**Lattice parameter a and band gap across crystals of space group P6_3/m**

SIESTA 5.4.2 calculations at the WC level gave the lattice parameter a and band gap of the 7 crystals of space group P6_3/m listed here. As is usual for WC, the calculated band gaps are expected to be smaller than measured ones.

| crystal | a (Å) | band gap (eV) |
|---|---|---|
| Ge3N4 | 8.11 | 1.8 |
| LaCl3 | 7.45 | 3.9 |
| BCl3 | 8.85 | 1.3 |
| Sn3N4 | 8.89 | 0.0 |
| LaBr3 | 7.93 | 3.1 |
| V3S4 | 9.03 | 0.0 |
| Si3N4 | 7.64 | 4.0 |

The largest lattice parameter a belongs to V3S4, the smallest to LaCl3. As a rule, a larger band gap goes with a smaller lattice parameter a in this table. Si3N4 runs against this: its band gap is larger than that of LaCl3 (4.0 eV against 3.9 eV), but its lattice parameter a is larger (7.64 Å against 7.45 Å).